### Density of states near the Fermi level and density of crystals that contain fluorine

Here we collect 19 crystals that contain fluorine together with their density of states near the Fermi level and density. Every value was calculated with LDA, using SIESTA 5.4.2.

| crystal | structure | DOS within 0.2 eV of the Fermi level (states/eV per atom) | density (g/cm³) |
|---|---|---|---|
| Mg2SnPF3 | P4/mmm | 0.12 | 3.55 |
| InH2F | P4/mmm | 0.07 | 3.77 |
| KCoF3 | cubic perovskite | 0.89 | 4.15 |
| Al2SbF | P-6m2 | 0.41 | 4.29 |
| KCuF3 | cubic perovskite | 0.31 | 4.36 |
| NbSe2F | P4/mmm | 0.38 | 4.58 |
| AlCdS2F | P4/mmm | 0.19 | 4.71 |
| RbAgF3 | cubic perovskite | 0.26 | 5.34 |
| ZrF2 | I4/mmm | 0.60 | 5.94 |
| Sb2POF | P4/nmm | 0.14 | 6.11 |
| PdF2 | rutile | 0.74 | 6.28 |
| Ti2Pb2P3F3 | Pmmm | 0.50 | 6.47 |
| SnSbF | P-6m2 | 0.47 | 7.28 |
| In2BiF | P4/nmm | 0.26 | 7.72 |
| Cd2NF | R-3m | 0.17 | 7.81 |
| WPF | P-6m2 | 0.85 | 9.15 |
| NbBi2SbF2 | P-6m2 | 0.42 | 9.38 |
| Ag2F | CdI2 type | 0.12 | 9.40 |
| HfF2 | I4/mmm | 0.51 | 10.31 |

Knowing the density of states near the Fermi level of a crystal in this table tells us little about its density. The density of states near the Fermi level ranges from 0.07 states/eV per atom for InH2F up to 0.89 states/eV per atom for KCoF3.

Keep in mind that LDA usually underestimates volumes slightly. The densities are therefore slightly too high. Calculations of this kind do not tell us whether all of these crystals can actually be made. Some of them exist only on paper.